## Calculated outward shift of the neighbours, maximum shift of a host atom and defect formation energy for bismuth vacancies in crystals that contain bismuth

For 10 bismuth vacancies in crystals that contain bismuth, the table gives the outward shift of the neighbours, maximum shift of a host atom and defect formation energy as calculated with MACE-MPA-0 in MACE 0.3.16.

```
crystal	crystal structure	defect	mean outward shift of neighbours (Å)	max. shift of a host atom (Å)	defect formation energy (eV)
CaCdBi4O12	Pm	Bi vacancy (site 1 of 2), cell of 35 atoms	0.006	0.59	8.769
Al4Bi2O9	Pbam	Bi vacancy, cell of 29 atoms	0.223	0.46	6.549
Li2NbBiO6	R3	Bi vacancy, cell of 39 atoms	0.443	1.06	4.981
CdBiClO2	–	Bi vacancy, sheet, cell of 19 atoms	0.245	2.23	4.958
Ag2BiO3	Pc	Bi vacancy (site 2 of 2), cell of 23 atoms	0.576	1.20	4.676
InBiBr6	–	Bi vacancy, sheet, cell of 31 atoms	0.113	0.36	4.257
Bi2SeO2	I4/mmm	Bi vacancy, cell of 24 atoms	0.200	0.20	3.650
Y2NiPdBi2	R3m	Bi vacancy (4-fold site), cell of 23 atoms	0.049	0.16	3.269
CuBi	NiAs type	Bi vacancy, cell of 31 atoms	0.051	0.11	1.158
CuBiTeO	P4/nmm	Bi vacancy, cell of 31 atoms	0.228	0.23	0.245
```

Crystals with a larger maximum shift of a host atom mostly have a higher defect formation energy as well. The Bi vacancy in CdBiClO2 and the Bi vacancy in CaCdBi4O12 break the tendency. The maximum shift of a host atom is larger for the Bi vacancy in CdBiClO2 (2.23 Å, against 0.59 Å), while the defect formation energy is lower for the Bi vacancy in CdBiClO2 (4.958 eV, against 8.769 eV). If we take the 7 crystals that contain oxygen, their maximum shift of a host atom averages 0.85 Å. The rest average 0.21 Å. The maximum shift of a host atom ranges from 0.11 Å for the Bi vacancy in CuBi to 2.23 Å for the Bi vacancy in CdBiClO2.